Calculated density, volume per atom, band gap and formation energy of crystals of three elements

For 10 crystals of three elements I computed density, volume per atom, band gap and formation energy at the PBE level in VASP 6.6.1. The table gives the values. As is usual for PBE, the volumes are expected to be slightly larger than measured and the densities slightly lower.

| crystal | structure | density (g/cm³) | volume per atom (Å³) | band gap (eV) | formation energy (eV/atom) |
|---|---|---|---|---|---|
| GaIn4Bi5 | I-4m2 | 6.72 | 38.89 | 0.00 | 0.02 |
| CsW2Se6 | Fd-3m | 5.53 | 32.50 | 0.00 | −0.24 |
| HfSi2Ge3 | P3m1 | 5.20 | 24.07 | 0.26 | 0.23 |
| Ga3As2P | Imm2 | 4.75 | 22.72 | 0.58 | −0.37 |
| HfSn5C6 | P31m | 7.11 | 16.43 | 1.63 | 0.59 |
| Hf3TaSi8 | C222 | 8.27 | 15.75 | 0.00 | −0.50 |
| Ti3PtSi4 | P2_1/m | 6.24 | 15.00 | 0.00 | −0.62 |
| CaMgO2 | Fd-3m | 3.38 | 11.82 | 3.97 | −2.76 |
| ZrTiO4 | P2_1 | 5.12 | 10.98 | 2.62 | −3.20 |
| FeCoSi | P-3m1 | 7.23 | 10.94 | 0.00 | −0.40 |

On the whole, a larger band gap goes with a lower density in this table. This does not hold for HfSn5C6 and CsW2Se6. Although HfSn5C6 has the larger band gap (1.63 eV against 0.00 eV), its density of 7.11 g/cm³ is higher than that of CsW2Se6, 5.53 g/cm³. The 4 crystals that contain silicon have a mean band gap of 0.07 eV. The others have a mean of 1.47 eV.